## Crystals that contain tellurium: band gap and density

Using SIESTA with WC, we obtained the band gap and density of 7 crystals that contain tellurium, listed in the table below. Unlike the other columns, the mean atomic mass comes from the formula and not from the calculations.

```
crystal,band gap (eV),density (g/cm³),mean atomic mass (u)
RbBiTe2 (P6_3/mmc),1.05,5.993,137
Zn2TeSe (P3m1),0.71,5.567,84
AlAuTeSe (P4/nmm),0.00,7.822,108
MgHgTe2 (P3m1),0.48,5.720,120
AlAgTe2 (P3m1),0.00,6.060,98
Zn2TeS (P-4m2),0.99,5.041,73
NiTe (NiAs type),0.00,8.484,93
```

The table shows a tendency for the band gap to drop as the density rises. Compare RbBiTe2 and Zn2TeSe: the density is 5.993 g/cm³ for RbBiTe2 and 5.567 g/cm³ for Zn2TeSe, while the band gap is 1.05 eV and 0.71 eV. Against the tendency, the band gap of RbBiTe2 is larger. A similar density does not guarantee a similar band gap. RbBiTe2 and AlAgTe2 have densities of 5.993 g/cm³ and 6.060 g/cm³ but band gaps of 1.05 eV and 0.00 eV.